**Calculation record: density and birefringence of crystals of space group I-4**

This table contains 9 crystals of space group I-4. For each, the density and birefringence were calculated with PBEsol in VASP.

| crystal | density (g/cm³) | birefringence, extraordinary less ordinary index |
|---|---|---|
| Hf2SiGeO8 | 8.2 | -0.040 |
| ZrHf2TiO8 | 8.0 | -0.139 |
| ZrTiGe2O8 | 5.8 | -0.094 |
| Li2LuYF8 | 5.1 | 0.033 |
| BaSrMo2O8 | 4.9 | 0.001 |
| InAsS4 | 3.5 | 0.090 |
| SnSiO4 | 3.3 | 0.018 |
| YPS4 | 3.1 | -0.223 |
| BeSO4 | 2.5 | 0.008 |

Ordering the crystals by density gives no recognisable order in the birefringence. In the table, the density of Hf2SiGeO8 (8.2 g/cm³) is the highest, and that of BeSO4 (2.5 g/cm³) the lowest.